Calculated densities, crystals of three elements

For 13 crystals of three elements, the densities were calculated with PBEsol in GPAW 26.7.0 and collected in the table below. Mean atomic masses were taken from the formulas, not from the calculations.

```
crystal	structure	density (g/cm³)	mean atomic mass (u)
BaIr2B2	I4/mmm	10.4	109
Ir3Te2Se4	Cm	10.4	128
ZrCrMo2	P2/m	9.0	84
ZrRuN2	P-6m2	8.5	55
CaPd2As2	I4/mmm	7.2	81
PdSiGe	P4/nmm	7.1	69
TiMo2Si6	C222	5.6	45
Cu2GeO4	I-42m	5.4	38
Co2RuSi6	P-3m1	5.4	43
Ga3BAs4	P-43m	5.3	65
CsYSe2	R-3m	5.1	95
SrLiN	P4_2/mmc	3.4	36
KMgP	P4/nmm	2.1	31
```

Where the mean atomic mass was higher, the density was mostly higher too. An example that did not follow was CsYSe2 against ZrRuN2. The mean atomic mass was 95 u for CsYSe2 and 55 u for ZrRuN2, yet the density of CsYSe2 (5.1 g/cm³) was lower than that of ZrRuN2 (8.5 g/cm³). Compared with ZrRuN2, CsYSe2 has heavier atoms yet a lower density. Each atom of CsYSe2 occupies 31.210 Å³ on average, against 10.735 Å³ in ZrRuN2, and this difference accounts for the result.